# On the distance to the site's neighbours and maximum gap near the Fermi level of point defects in crystals that contain sulfur

The table lists the distance to the site's neighbours and maximum gap near the Fermi level of 18 point defects in crystals that contain sulfur, calculated with r2SCAN+D3(BJ) in the unnamed code.

<table>
<tr><th>crystal</th><th>crystal structure</th><th>defect</th><th>mean distance to neighbours (Å)</th><th>max. gap near the Fermi level (eV)</th></tr>
<tr><td>InSbTe2S</td><td>R3m</td><td>Br-doped, cell of 35 atoms</td><td>3.13</td><td>0.8</td></tr>
<tr><td>Zr2SN2</td><td>P6_3/mmc</td><td>12.5% As</td><td>3.00</td><td>0.8</td></tr>
<tr><td>SnSeS</td><td>P3m1</td><td>Br-doped, cell of 27 atoms</td><td>2.90</td><td>1.2</td></tr>
<tr><td>In2Ag2Se3S</td><td>C2</td><td>Cl-doped, cell of 32 atoms</td><td>2.80</td><td>0.5</td></tr>
<tr><td>W4Se7S</td><td>Pm</td><td>I-doped, cell of 24 atoms</td><td>2.79</td><td>0.8</td></tr>
<tr><td>Cd8TeSe3S4</td><td>Pm</td><td>Cl-doped, cell of 32 atoms</td><td>2.78</td><td>0.6</td></tr>
<tr><td>As2S3</td><td>P2_1/c</td><td>2.78% Br</td><td>2.78</td><td>1.4</td></tr>
<tr><td>WMoTe2S2</td><td>Cm</td><td>Al-doped, cell of 36 atoms</td><td>2.65</td><td>0.4</td></tr>
<tr><td>Sb2AsS2</td><td>C2/m</td><td>In-doped, cell of 30 atoms</td><td>2.61</td><td>0.7</td></tr>
<tr><td>Zr3Se4S2</td><td>P-3m1</td><td>P-doped, cell of 36 atoms</td><td>2.56</td><td>0.4</td></tr>
<tr><td>SnS2</td><td>P6_3mc</td><td>5.56% Se</td><td>2.54</td><td>1.6</td></tr>
<tr><td>NbS3</td><td>P-1</td><td>Ta-doped, cell of 32 atoms</td><td>2.54</td><td>0.5</td></tr>
<tr><td>W2SeS3</td><td>P-3m1</td><td>4.17% As</td><td>2.53</td><td>0.5</td></tr>
<tr><td>MoS2</td><td>P6_3/mmc</td><td>Zn-doped, cell of 54 atoms</td><td>2.49</td><td>0.3</td></tr>
<tr><td>CuSbS2</td><td>Pnma</td><td>Pt-doped, cell of 32 atoms</td><td>2.47</td><td>0.5</td></tr>
<tr><td>ZrSnS4</td><td>P-3m1</td><td>Ti-doped, cell of 24 atoms</td><td>2.46</td><td>0.9</td></tr>
<tr><td>WMoS4</td><td>Cm</td><td>P-doped, cell of 36 atoms</td><td>2.42</td><td>0.8</td></tr>
<tr><td>InSbS</td><td>C2/m</td><td>O-doped, cell of 36 atoms</td><td>2.13</td><td>1.1</td></tr>
</table>

Knowing the maximum gap near the Fermi level of a crystal here says little about its distance to the site's neighbours. The mean maximum gap near the Fermi level is 1.2 eV for the 3 crystals that contain tin and 0.7 eV for the others.